# Calculated mean nearest-neighbour distance and band gap across crystals of space group Fdd2

The table below collects the calculated mean nearest-neighbour distance and band gap of 15 crystals of space group Fdd2, obtained with PBEsol in VASP 6.6.1. The mean atomic mass in the table is not a result of the calculations but follows from the formula. Band gaps from PBEsol usually come out smaller than measured values.

| crystal | mean nearest-neighbour distance (Å) | band gap (eV) | mean atomic mass (u) |
|---|---|---|---|
| LiFePO4 | 1.69 | 0.00 | 23 |
| BaTeF6 | 2.12 | 5.07 | 47 |
| Ag2O3 | 1.98 | 0.41 | 53 |
| MoSiGe | 2.58 | 0.00 | 66 |
| Nb4AsP3 | 2.53 | 0.00 | 67 |
| Ca2Pd2Ge | 2.70 | 0.00 | 73 |
| TaNbN2 | 2.19 | 0.00 | 75 |
| TaNb2P3 | 2.51 | 0.00 | 77 |
| TiGaSb | 2.73 | 0.00 | 80 |
| Sb2Se5 | 2.47 | 1.00 | 91 |
| Bi2O3 | 2.20 | 1.58 | 93 |
| La2AlPd2 | 2.77 | 0.00 | 104 |
| Sr3Sb4 | 3.08 | 0.16 | 107 |
| Cs2Se | 3.46 | 1.91 | 115 |
| Sr3Bi4 | 3.25 | 0.00 | 157 |

Crystals with a larger mean nearest-neighbour distance mostly have a higher mean atomic mass as well. One exception is Ca2Pd2Ge: its mean nearest-neighbour distance is larger than that of Bi2O3 (2.70 Å against 2.20 Å), yet its mean atomic mass, 73 u, is lower than that of Bi2O3, 93 u. A further exception is found for MoSiGe and TaNbN2. MoSiGe has the larger mean nearest-neighbour distance (2.58 Å against 2.19 Å), yet its mean atomic mass of 66 u is lower than the 75 u of TaNbN2. With 3.46 Å, Cs2Se has the largest mean nearest-neighbour distance in the table, and LiFePO4 has the smallest, at 1.69 Å.